For each of 15 point defects in crystals that contain phosphorus the table gives maximum shift of a host atom, defect formation energy and outward shift of the neighbours from MACE-MPA-0 calculations run in MACE.

<table>
<tr><th>crystal</th><th>crystal structure</th><th>defect</th><th>max. shift of a host atom (Å)</th><th>defect formation energy (eV)</th><th>mean outward shift of neighbours (Å)</th></tr>
<tr><td>AlGaB2P4</td><td>P3m1</td><td>Al-on-B antisite (site 1 of 2), cell of 32 atoms</td><td>0.27</td><td>-0.706</td><td>0.219</td></tr>
<tr><td>AlPO4</td><td>I-4</td><td>Al-on-P antisite, −1% biaxial strain in the (001) plane, cell of 30 atoms</td><td>0.27</td><td>4.387</td><td>0.212</td></tr>
<tr><td>Al2In3As3P2</td><td>R3m</td><td>In-on-P antisite (next to 1 Al and 3 In), cell of 30 atoms</td><td>0.24</td><td>2.228</td><td>0.191</td></tr>
<tr><td>Be2Si2As3P</td><td>Pm</td><td>As vacancy (site 2 of 3), cell of 31 atoms</td><td>0.39</td><td>1.954</td><td>0.183</td></tr>
<tr><td>Al4As3P</td><td>Cm</td><td>Al-on-P antisite (site 2 of 2), cell of 32 atoms</td><td>0.20</td><td>2.841</td><td>0.172</td></tr>
<tr><td>Al4AsP3</td><td>P-43m</td><td>Al-on-P antisite, cell of 32 atoms</td><td>0.15</td><td>3.024</td><td>0.148</td></tr>
<tr><td>TaWMo3P5</td><td>P3m1</td><td>Mo-on-P antisite (site 4 of 5), cell of 30 atoms</td><td>0.21</td><td>3.788</td><td>0.117</td></tr>
<tr><td>Nb4AsP3</td><td>C2</td><td>As-on-Nb antisite (site 2 of 3), cell of 32 atoms</td><td>0.17</td><td>3.094</td><td>0.049</td></tr>
<tr><td>Al2AsPO8</td><td>I-4</td><td>Al vacancy, cell of 23 atoms</td><td>0.84</td><td>13.500</td><td>0.037</td></tr>
<tr><td>Al2Ga2AsP3</td><td>Pmm2</td><td>Ga-on-Al antisite, cell of 32 atoms</td><td>0.02</td><td>0.365</td><td>0.006</td></tr>
<tr><td>Al2In2AsP3</td><td>Cm</td><td>Al vacancy (next to 4 P), +0.5% biaxial strain in the (001) plane, cell of 31 atoms</td><td>0.20</td><td>3.710</td><td>-0.096</td></tr>
<tr><td>GaAlP2</td><td>P3m1</td><td>Ga vacancy, cell of 35 atoms</td><td>0.11</td><td>3.019</td><td>-0.113</td></tr>
<tr><td>Ga3AsP2</td><td>Imm2</td><td>Ga vacancy (next to 1 As and 3 P), cell of 29 atoms</td><td>0.27</td><td>2.680</td><td>-0.156</td></tr>
<tr><td>In4As2PN</td><td>R3m</td><td>P vacancy, cell of 31 atoms</td><td>0.84</td><td>1.631</td><td>-0.246</td></tr>
<tr><td>GaInSbP</td><td>R3m</td><td>Sb vacancy (next to 1 Ga and 3 In), cell of 31 atoms</td><td>0.59</td><td>0.942</td><td>-0.325</td></tr>
</table>

A plot of maximum shift of a host atom against defect formation energy for these crystals would show scatter rather than a trend. The energies refer to neutral defects and to atoms taken from or returned to the pure elements.